**Crystals of space group Pa-3: calculated density and longitudinal speed of sound**

I ran GFN1-xTB calculations in tblite 0.8.0 for 6 crystals of space group Pa-3, and the table below gives the density and longitudinal speed of sound that came out of them.

```json
[
  {"crystal": "GaAs", "density (g/cm³)": 5.436, "longitudinal speed of sound (km/s)": 4.2},
  {"crystal": "ZrSe2", "density (g/cm³)": 5.900, "longitudinal speed of sound (km/s)": 4.6},
  {"crystal": "AlAs", "density (g/cm³)": 4.364, "longitudinal speed of sound (km/s)": 5.1},
  {"crystal": "RuO2", "density (g/cm³)": 7.581, "longitudinal speed of sound (km/s)": 6.2},
  {"crystal": "WSe2", "density (g/cm³)": 9.816, "longitudinal speed of sound (km/s)": 6.2},
  {"crystal": "TiS2", "density (g/cm³)": 3.752, "longitudinal speed of sound (km/s)": 7.0}
]
```

The density and the longitudinal speed of sound do not seem to be connected in any obvious way here.